# Table of minimum direct gaps for crystals of space group P3m1

We calculate the minimum direct gaps of 11 crystals of space group P3m1 with G0W0@PBEsol, using VASP, and collect the results in the table below. The crystal structures used here are relaxed beforehand with PBEsol. The mean atomic mass is not a calculated result. It follows from the formula.

```
crystal,minimum direct gap (eV),mean atomic mass (u)
Ca2PCl,2.91,36.6
Ga3AsP2,2.00,57.7
Zn2CdTe2Se,0.79,96.2
GaAl3As4,1.87,56.3
YScIn2N4,1.32,52.4
Si4SnC5,3.28,29.1
GaBPN,1.51,31.4
GaBSbP,1.50,58.3
Ca2AsCl,2.50,47.6
Ca2BiCl,1.51,81.1
MgZn2S3,3.52,41.9
```

- At the top of the range for minimum direct gap stands MgZn2S3 with 3.52 eV. At the bottom stands Zn2CdTe2Se with 0.79 eV.
- As a rule, where the mean atomic mass is higher, the minimum direct gap is smaller.
- The tendency does not hold for Ca2AsCl and GaBPN. With 47.6 u against 31.4 u, Ca2AsCl has the higher mean atomic mass, yet its minimum direct gap (2.50 eV) is larger than that of GaBPN (1.51 eV).